## Density and volume per atom of crystals of space group Cm

Density and volume per atom were calculated for 10 crystals of space group Cm with PBEsol in the unnamed plane-wave code and are collected below. The mean atomic mass needs no calculation and is given from the formula.

```
crystal	mean atomic mass (u)	density (g/cm³)	volume per atom (Å³)
Hg3SeS2	124.1	7.79	26.5
Ge2SnTe3	107.8	6.41	27.9
TaSiGe	93.9	10.31	15.1
Hf6Co3NiSi6	92.2	10.35	14.8
Ni3Pd2Ir3Si8	74.4	9.22	13.4
ZrW3Si8	72.3	8.35	14.4
HfSiC2	57.6	7.53	12.7
MgZnCd3O5	50.7	5.93	14.2
Al5Cu4Ag	49.7	5.77	14.3
ScAlN2	25.0	4.23	9.8
```

Where the mean atomic mass is higher, the volume per atom is mostly larger too. Exception: Ni3Pd2Ir3Si8 has the higher mean atomic mass (74.4 u vs 49.7 u for Al5Cu4Ag), but its volume per atom is smaller (13.4 Å³ vs 14.3 Å³). Of all entries, Ge2SnTe3 has the largest volume per atom and ScAlN2 the smallest (27.9 Å³ and 9.8 Å³). Calculations like these say nothing about whether each crystal can actually be made. Some of them exist only on paper.